I used UPET with PET-OMat-S to calculate the density, Young's modulus and bulk modulus of 7 crystals that contain indium. The table collects the results.

| crystal | density (g/cm³) | Young's modulus (GPa) | bulk modulus (GPa) |
|---|---|---|---|
| Al3In3Co2Cu2 (Pm) | 6.755 | 131.22 | 97.9 |
| Al3In3Co2CuAu (Pm) | 7.670 | 108.07 | 95.5 |
| InCu6Sn (Fm-3m) | 8.862 | 85.77 | 105.0 |
| In2CdSnAs4 (I-42m) | 5.326 | 58.55 | 46.0 |
| GaInBi2 (P3m1) | 6.730 | 39.24 | 32.2 |
| GaInAg2Te4 (Ama2) | 5.605 | 31.43 | 35.9 |
| In2CuSn (P4/mmm) | 7.547 | 25.26 | 50.4 |

As a rule, the bulk modulus and the density rise together in this table, though not in every case. The tendency does not hold for In2CdSnAs4 and GaInBi2. The bulk modulus of In2CdSnAs4 is higher (46.0 GPa against 32.2 GPa), but its density (5.326 g/cm³) is lower than that of GaInBi2 (6.730 g/cm³). The density ranges from 5.326 g/cm³ for In2CdSnAs4 to 8.862 g/cm³ for InCu6Sn. I split the table into the 4 crystals that contain copper and the others. The mean density is 7.708 g/cm³ for the first group and 5.887 g/cm³ for the second.